We calculated the formation energy, mean nearest-neighbour distance and density for 11 crystals of space group P4/nmm, using PBEsol in Quantum ESPRESSO, and collected the results in the table that follows. The mean atomic mass column is different from the others, since it comes straight from the formula rather than from any calculation.

| crystal | formation energy (eV/atom) | mean atomic mass (u) | mean nearest-neighbour distance (Å) | density (g/cm³) |
|---|---|---|---|---|
| HfSnSe | -0.7630 | 125.4 | 2.777 | 9.9 |
| NaCaSb | -0.6756 | 61.6 | 3.085 | 3.0 |
| MgGaN | -0.5609 | 36.0 | 1.955 | 4.8 |
| LaSbTe | -1.2904 | 129.4 | 3.171 | 7.2 |
| VNiPt | 0.1679 | 101.6 | 2.390 | 11.7 |
| SrPd2As2 | -0.7895 | 90.1 | 2.677 | 7.7 |
| WMoO6 | -2.0777 | 47.0 | 1.813 | 5.6 |
| YN | -1.3931 | 51.5 | 2.278 | 5.7 |
| TiPbN2 | -0.7155 | 70.8 | 2.046 | 8.4 |
| HfSiSe | -1.0934 | 95.2 | 2.667 | 8.9 |
| HfGeSe | -1.0288 | 110.0 | 2.712 | 10.0 |

- VNiPt comes out with the highest density in the table, 11.7 g/cm³, while NaCaSb has the lowest, 3.0 g/cm³.
- The mean atomic mass and the density go the same way on the whole, in that the higher the one, the higher the other, as a rule rather than without fail.
- An exception is LaSbTe: its mean atomic mass is higher than that of VNiPt (129.4 u against 101.6 u), yet its density is lower (7.2 g/cm³ against 11.7 g/cm³).
- You might expect the heavier atoms of LaSbTe to make it the denser of the two, but each atom there occupies 30.012 Å³, compared with 14.439 Å³ in VNiPt, and that is why LaSbTe comes out less dense.
- Another exception shows up when you put NaCaSb next to WMoO6. The mean atomic mass of NaCaSb is higher, 61.6 u to 47.0 u, while its density is lower, 3.0 g/cm³ to 5.6 g/cm³.
- So NaCaSb has the heavier atoms and still the lower density, because its atoms take up more room, 33.768 Å³ each compared with 13.943 Å³ in WMoO6.
- The series HfSiSe 8.9 g/cm³, HfGeSe 10.0 g/cm³, HfSnSe 9.9 g/cm³ swaps a single element for the next one down its group, yet the density follows no steady direction.